# Crystals that contain potassium: net spin moment per atom and volume per atom

This table holds 9 crystals that contain potassium. The net spin moment per atom and volume per atom shown for each were calculated with PBE in GPAW 26.7.0.

| crystal | structure | net moment per atom (μB) | volume per atom (Å³) |
|---|---|---|---|
| K2ReICl5 | I4mm | 0.333 | 30.924 |
| K2ReCl2F4 | P4/mmm | 0.390 | 22.401 |
| KCrH3 | cubic perovskite | 0.800 | 11.866 |
| K2NaMnF6 | I4/mmm | 0.400 | 15.201 |
| CsKMnH6 | F-43m | 0.333 | 18.169 |
| KTiTeO | Pmm2 | 0.271 | 27.459 |
| K2ReBr3Cl3 | R3m | 0.333 | 30.854 |
| K2ReCl6 | Fm-3m | 0.333 | 27.894 |
| KMnBi | P4/nmm | 0.000 | 31.056 |

A larger net spin moment per atom tends to come with a smaller volume per atom here, although the pattern is not strict. Compare K2ReICl5 with KTiTeO: with net spin moment per atom values of 0.333 μB and 0.271 μB, the net spin moment per atom of K2ReICl5 is larger. Its volume per atom, however, is larger, at 30.924 Å³ against 27.459 Å³.